Calculated density of states near the Fermi level and defect formation energy of point defects in crystals that contain carbon

The table lists the density of states near the Fermi level and defect formation energy of 17 point defects in crystals that contain carbon, all calculated with LDA in GPAW 26.7.0.

```
crystal      crystal structure                                                                                       defect  DOS within 0.4 eV of the Fermi level (states/eV per atom)  defect formation energy (eV)
Nb2GaC                P6_3/mmc                                                                 Ga vacancy, cell of 31 atoms                                                       0.43                         2.914
Ta2NbC3                  P-3m1                                                          Ta-on-Nb antisite, cell of 24 atoms                                                       0.31                        −0.068
Ta3Nb2C5                  C2/m                                                    C vacancy (site 1 of 3), cell of 29 atoms                                                       0.35                         0.430
Ti3NbAl2C2                P3m1                                   Al-on-C antisite (next to 3 Nb and 3 Ti), cell of 32 atoms                                                       0.41                         6.199
Ge3C                      P3m1                                                   Ge vacancy (next to 1 C), cell of 35 atoms                                                       0.17                        −0.643
Si3Ge3Sn2C2                R3m                                                   Sn vacancy (4-fold site), cell of 29 atoms                                                       0.21                        −0.707
HfTaC2                    R-3m                                                          Hf-on-Ta antisite, cell of 28 atoms                                                       0.25                        −0.585
TaNbC                     P2/m                                                                 Nb vacancy, cell of 23 atoms                                                       0.51                         5.278
Si4Ge3C                  P-43m                                                           Ge-on-C antisite, cell of 32 atoms                                                       0.07                        −1.539
Hf3TiC4                   R-3m                                                   Hf vacancy (site 1 of 2), cell of 31 atoms                                                       0.29                         9.968
Si2GeC                      Cm                                             Si-on-C antisite (site 3 of 3), cell of 36 atoms                                                       0.12                        −0.024
GeSn3C2                  I-4m2                                                                  C vacancy, cell of 29 atoms                                                       0.26                        −1.369
LuNi2B2C                I4/mmm                                                                  B vacancy, cell of 29 atoms                                                       0.29                         2.133
HfTiC2                    R-3m                                                          Ti-on-Hf antisite, cell of 28 atoms                                                       0.16                         0.275
Si2Ge5C                   P3m1  C-on-Si antisite (next to 4 Ge), −0.5% biaxial strain in the (0001) plane, cell of 32 atoms                                                       0.13                         1.837
TiAlWC                   P-3m1                                                             C interstitial, cell of 33 atoms                                                       0.38                         1.204
NbSiC2                  P6_3mc                                                           C-on-Si antisite, cell of 32 atoms                                                       0.39                         4.303
```

Of all entries, the Hf vacancy in Hf3TiC4 shows the highest defect formation energy and the Ge-on-C antisite in Si4Ge3C the lowest, with 9.968 eV and −1.539 eV respectively. The density of states near the Fermi level and the defect formation energy tend to rise together: crystals with a higher density of states near the Fermi level mostly show a higher defect formation energy. Compare the Ta-on-Nb antisite in Ta2NbC3 and the C-on-Si antisite in Si2Ge5C. Although the density of states near the Fermi level of the Ta-on-Nb antisite in Ta2NbC3 is higher (0.31 states/eV per atom against 0.13 states/eV per atom), its defect formation energy (−0.068 eV) is lower than the 1.837 eV of the C-on-Si antisite in Si2Ge5C. Defect energies here refer to neutral defects, with atoms exchanged with the pure elements.